**Worked example: volume per atom and formation energy of crystals of space group I-42d**

Using UPET at the PET-OMAD-S level, we computed the volume per atom and formation energy of 15 crystals of space group I-42d. The table collects these results. The mean atomic mass is included for comparison. It is taken from the formula and does not depend on the calculations.

| crystal | volume per atom (Å³) | mean atomic mass (u) | formation energy (eV/atom) |
|---|---|---|---|
| CaCN2 | 18.9 | 20 | -0.7856 |
| Mg2SeS | 24.3 | 40 | -1.3129 |
| Sc2CdS4 | 20.3 | 47 | -1.5219 |
| MgCdS2 | 23.6 | 50 | -1.0274 |
| Si3Sn | 18.0 | 51 | 0.2516 |
| MgHfN2 | 13.9 | 58 | -1.3845 |
| CdZnS2 | 21.8 | 60 | -0.7262 |
| MgCdSe2 | 27.1 | 74 | -0.8869 |
| CuAsSe2 | 23.7 | 74 | 0.0219 |
| TlCuS2 | 21.8 | 83 | -0.2574 |
| SiSn3 | 24.0 | 96 | 0.1178 |
| SiPbAs2 | 24.6 | 96 | 0.0653 |
| TlCuSe2 | 25.1 | 106 | -0.2055 |
| ZnCdTe2 | 31.0 | 108 | -0.3887 |
| TlCuTe2 | 30.8 | 131 | -0.0722 |

Compare the volume per atom with the mean atomic mass: where one is larger, the other is usually higher too. The tendency does not hold for Mg2SeS and CdZnS2. The volume per atom of Mg2SeS is larger, 24.3 Å³ against 21.8 Å³, but its mean atomic mass, 40 u, is lower than that of CdZnS2, 60 u.